### Worked example: density, lattice parameter a and maximum atomic spin moment of crystals of the CsCl type

For this exercise, 8 crystals of the CsCl type were calculated with WC in Quantum ESPRESSO, and the table gives their density, lattice parameter a and maximum atomic spin moment. The mean atomic mass is not a result of the calculations. It follows directly from the chemical formula.

```
crystal,density (g/cm³),a (Å),max. spin moment of an atom (μB),mean atomic mass (u)
MnAl,5.48,2.917,1.825,40.96
AlFe,5.95,2.848,0.726,41.41
MnZn,7.86,2.940,2.767,60.16
FeMo,9.57,2.975,1.893,75.90
FeRh,10.03,2.973,3.208,79.38
MnAu,13.18,3.166,3.878,125.95
MnPt,14.18,3.082,3.831,125.01
CoPt,16.02,2.975,1.996,127.01
```

Crystals with a larger lattice parameter a mostly have a larger maximum atomic spin moment as well. A case that runs against it is FeMo, whose lattice parameter a of 2.975 Å exceeds the 2.940 Å of MnZn, while its maximum atomic spin moment of 1.893 μB is smaller than the value for MnZn, 2.767 μB. Of the crystals in the table, MnAu has the largest maximum atomic spin moment, 3.878 μB, and AlFe the smallest, 0.726 μB.